## Table of crystals of space group Pmn2_1 with maximum zone-centre phonon frequency without LO shift, volume per atom and density

The following table holds maximum zone-centre phonon frequency without LO shift, volume per atom and density of 9 crystals of space group Pmn2_1, as computed with PBE in Quantum ESPRESSO.

\begin{tabular}{lrrr}
\hline
crystal & max. phonon at Γ, no LO shift (cm⁻¹) & volume per atom (Å³) & density (g/cm³) \\
\hline
ZnCdTe2 & 166.8 & 32.8 & 5.5 \\
Cd2SeS & 260.4 & 27.9 & 5.0 \\
MnCdS2 & 291.2 & 24.0 & 4.0 \\
FeSbAs & 300.3 & 17.8 & 7.9 \\
CdZnS2 & 307.0 & 22.9 & 4.4 \\
Zr2SiPb & 324.0 & 21.5 & 8.1 \\
In2AsN & 453.8 & 21.7 & 6.1 \\
InAlN2 & 702.4 & 13.1 & 5.4 \\
NbVO5 & 973.7 & 13.6 & 3.9 \\
\hline
\end{tabular}

The maximum zone-centre phonon frequency without LO shift and the volume per atom tend to move in opposite directions: a higher maximum zone-centre phonon frequency without LO shift usually comes with a smaller volume per atom. In2AsN and FeSbAs do not fit the tendency. With the higher maximum zone-centre phonon frequency without LO shift (453.8 cm⁻¹ against 300.3 cm⁻¹), In2AsN still has the larger volume per atom (21.7 Å³ against 17.8 Å³). For the 4 entries that contain cadmium, the mean maximum zone-centre phonon frequency without LO shift comes to 256.4 cm⁻¹. The other entries give 550.8 cm⁻¹. The maximum zone-centre phonon frequency without LO shift spans from 166.8 cm⁻¹ for ZnCdTe2 to 973.7 cm⁻¹ for NbVO5.